## Computed Debye temperature, elastic constant C44, longitudinal speed of sound and mean nearest-neighbour distance of crystals of space group P-6m2

Below are the Debye temperature, elastic constant C44, longitudinal speed of sound and mean nearest-neighbour distance of 10 crystals of space group P-6m2. Every value was computed with PET-OMAD-S using UPET 0.3.1.

| crystal | elastic Debye temperature (K) | C44 (GPa) | longitudinal speed of sound (km/s) | mean nearest-neighbour distance (Å) |
|---|---|---|---|---|
| BaLiAs | 234.4 | 16.0 | 3.7 | 2.87 |
| BaAlSi | 328.3 | 35.1 | 4.9 | 2.83 |
| Pd2SnBi | 186.7 | 47.2 | 3.6 | 2.75 |
| TiNbIr6 | 406.8 | 147.1 | 5.4 | 2.71 |
| CuIr3 | 386.6 | 109.7 | 5.1 | 2.65 |
| ZrTiSi2 | 480.8 | 117.9 | 6.7 | 2.53 |
| Nb4SeS3 | 422.0 | 114.9 | 6.0 | 2.51 |
| La2Be3P4 | 345.8 | 28.2 | 5.3 | 2.29 |
| ZrTaNb2N4 | 595.3 | 161.1 | 7.0 | 2.19 |
| WMo2C3 | 683.5 | 229.7 | 7.6 | 2.18 |

Of all the entries, WMo2C3 comes out with the highest elastic constant C44 (229.7 GPa) and BaLiAs with the lowest elastic constant C44 (16.0 GPa). A higher Debye temperature tends to go with a higher elastic constant C44, although not in every case. Comparing La2Be3P4 and Pd2SnBi shows an exception. The Debye temperature is higher for La2Be3P4 (345.8 K) than for Pd2SnBi (186.7 K). The elastic constant C44, however, is lower for La2Be3P4 (28.2 GPa) than for Pd2SnBi (47.2 GPa).